### Calculated formation energy, Poisson's ratio, Young's modulus and Debye temperature for crystals of space group Pm

The table below lists the formation energy, Poisson's ratio, Young's modulus and Debye temperature of 8 crystals of space group Pm, all calculated with PET-OMat-S in UPET 0.3.1.

| crystal | formation energy (eV/atom) | Poisson's ratio | Young's modulus (GPa) | elastic Debye temperature (K) |
|---|---|---|---|---|
| ZrHf3Ti2N6 | -1.786 | 0.26 | 352.0 | 552.64 |
| HfV2WSi4 | -0.371 | 0.28 | 234.5 | 453.58 |
| Al8FeRuOs2 | -0.452 | 0.28 | 209.5 | 455.85 |
| Si4GePbN8 | -0.506 | 0.29 | 192.2 | 561.14 |
| Y4Sc2InBN8 | -1.344 | 0.30 | 136.6 | 444.95 |
| Co3PdSi3Ge | -0.437 | 0.31 | 194.6 | 460.40 |
| Si3Sn3N8 | -0.333 | 0.31 | 149.1 | 479.17 |
| Ni2Cu3Ag | 0.100 | 0.34 | 146.4 | 350.67 |

Of the crystals in the table, ZrHf3Ti2N6 has the highest Young's modulus (352.0 GPa) and Y4Sc2InBN8 the lowest Young's modulus (136.6 GPa). As a rough guide, the crystals whose Young's modulus is higher are mostly the ones whose Poisson's ratio is lower. The tendency does not hold for Co3PdSi3Ge and Y4Sc2InBN8. Although Co3PdSi3Ge has a higher Young's modulus (194.6 GPa against 136.6 GPa), its Poisson's ratio (0.31) is higher than that of Y4Sc2InBN8 (0.30).